## Calculated band gap, density and volume per atom, crystals that contain cadmium

The following table holds band gap, density and volume per atom of 12 crystals that contain cadmium, as computed with HSE06 in VASP 6.6.1. Unlike the other columns, the mean atomic mass is read off the formula rather than computed.

```
crystal              band gap (eV)  density (g/cm³)  volume per atom (Å³)  mean atomic mass (u)
CdHg5Se6 (P31m)              0.203              7.5                  29.4                 132.4
CdCu2SiTe4 (I-42m)           1.313              5.7                  28.3                  97.2
Ga4CdSb4Se (R3m)             0.774              5.5                  28.9                  95.7
CdBr2 (fluorite)             1.394              5.4                  28.0                  90.7
CdGeAsP (Cc)                 1.063              5.1                  23.8                  72.7
CdCu2SnSe2S2 (Fmm2)          0.975              5.2                  23.1                  72.5
HfCdCu2S4 (I-42m)            2.390              5.3                  21.5                  68.3
Cd2SiGeAs2P2 (P1)            1.580              4.8                  23.2                  67.2
CdCu2SnS4 (I-4)              1.265              4.7                  21.5                  60.8
ZnCd5O6 (R32)                1.165              6.7                  14.9                  60.3
CdF2 (fluorite)              5.091              6.2                  13.4                  50.1
Zn5CdO6 (R32)                2.173              6.1                  12.2                  44.6
```

We see a general tendency for a higher mean atomic mass to go with a larger volume per atom. Compare CdCu2SiTe4 with Ga4CdSb4Se: the mean atomic mass of CdCu2SiTe4 is higher (97.2 u against 95.7 u), and still its volume per atom is smaller, at 28.3 Å³ against 28.9 Å³.

For the volume per atom, CdHg5Se6 leads the table with 29.4 Å³, and Zn5CdO6 comes last with 12.2 Å³. We split the table: 3 crystals contain selenium and average 27.1 Å³ for the volume per atom, the remaining ones 20.8 Å³.